# Calculated ionisation energy and electron affinity of films that contain sulfur

The table lists the ionisation energy and electron affinity of 7 films that contain sulfur, calculated with RPBE in GPAW. The structures entering these calculations are those obtained earlier by relaxation with PBE.

<table>
<tr><th>crystal</th><th>crystal structure</th><th>film</th><th>ionisation energy (eV)</th><th>electron affinity (eV)</th></tr>
<tr><td>BeS(110)</td><td>zinc blende</td><td>15.5 Å</td><td>6.4</td><td>2.0</td></tr>
<tr><td>Zn2SeS(11-20)</td><td>P3m1</td><td>3.9 Å</td><td>6.1</td><td>3.1</td></tr>
<tr><td>ZnS(110)</td><td>zinc blende</td><td>3.8 Å</td><td>6.1</td><td>2.9</td></tr>
<tr><td>Zn2CdS3(100)</td><td>I-4m2</td><td>3.9 Å</td><td>5.9</td><td>3.2</td></tr>
<tr><td>PtS(101)</td><td>P4_2/mmc</td><td>18.3 Å</td><td>5.3</td><td>5.0</td></tr>
<tr><td>InCuSeS(11-20)</td><td>R3m</td><td>6.0 Å</td><td>4.6</td><td>4.2</td></tr>
<tr><td>YAuS2(11-20)</td><td>P3m1</td><td>11.0 Å</td><td>4.0</td><td>3.2</td></tr>
</table>

With 6.4 eV, BeS(110) has the highest ionisation energy of all, while the ionisation energy of YAuS2(11-20), 4.0 eV, is the lowest in the table. On the whole, a larger electron affinity goes with a lower ionisation energy.

PtS(101) and YAuS2(11-20) depart from this pattern. The electron affinity is larger for PtS(101) (5.0 eV) than for YAuS2(11-20) (3.2 eV), yet the ionisation energy of PtS(101), at 5.3 eV, is higher than the 4.0 eV found for YAuS2(11-20). Taking the 3 crystals that contain zinc as a group, their mean ionisation energy is 6.0 eV, against 5.1 eV for all others.